# Density, density of states near the Fermi level, formation energy and mean nearest-neighbour distance, computed for crystals that contain nickel

Calculations with RPBE in VASP gave the density, density of states near the Fermi level, formation energy and mean nearest-neighbour distance of 10 crystals that contain nickel shown in the table.

```
crystal	density (g/cm³)	DOS within 0.2 eV of the Fermi level (states/eV per atom)	formation energy (eV/atom)	mean nearest-neighbour distance (Å)
NiW2 (I4/mmm)	16.1	1.396	0.28	2.680
Co2Ni2Pt3Ru (P4mm)	14.3	1.316	-0.04	2.633
FeNi2Rh (P3m1)	9.2	1.460	0.03	2.553
Zr6NiTe2 (P-62m)	7.3	0.634	-0.56	2.845
Ni4Si3Sn (R3)	6.9	0.460	-0.21	2.386
Ni4Si3Ge (R3)	6.6	0.371	-0.30	2.398
TiNi4Si3 (R3)	6.2	0.689	-0.43	2.403
Ni2PdSi4Ge (Pm)	5.5	0.380	-0.14	2.363
Ni2RuSi6 (I4/mmm)	5.0	0.286	-0.33	2.382
Al3NiN (Pm-3m)	4.2	0.271	-0.14	2.134
```

Mean nearest-neighbour distance ranges from 2.134 Å for Al3NiN to 2.845 Å for Zr6NiTe2. The data show a general tendency for density to increase as mean nearest-neighbour distance increases. One exception: mean nearest-neighbour distance is 2.845 Å for Zr6NiTe2 and 2.633 Å for Co2Ni2Pt3Ru, while density is 7.3 g/cm³ for Zr6NiTe2 and 14.3 g/cm³ for Co2Ni2Pt3Ru, so the density of Zr6NiTe2 is lower despite its larger mean nearest-neighbour distance.